The mean nearest-neighbour distance and density of states near the Fermi level of selected single layers, as calculated

What follows is a table of mean nearest-neighbour distance and density of states near the Fermi level for 7 single layers, computed with VASP 6.6.1 at the LDA level.

```
crystal    mean nearest-neighbour distance (Å)  DOS within 0.2 eV of the Fermi level (states/eV per atom)
CuCl2                                    2.226                                                       0.86
NbIN                                     2.324                                                       0.53
Pd2TeSe                                  2.488                                                       1.01
TiReSe4                                  2.490                                                       0.45
TiMoTe3Se                                2.598                                                       0.63
ReMoTe4                                  2.673                                                       0.36
TiTaSnTe6                                2.750                                                       0.37
```

Looking at the density of states near the Fermi level and the mean nearest-neighbour distance side by side, one tends to fall as the other rises: a higher density of states near the Fermi level mostly comes with a smaller mean nearest-neighbour distance. An example that runs the other way is Pd2TeSe, whose density of states near the Fermi level of 1.01 states/eV per atom is higher than the 0.86 states/eV per atom of CuCl2, while its mean nearest-neighbour distance, 2.488 Å, is larger than the 2.226 Å found for CuCl2.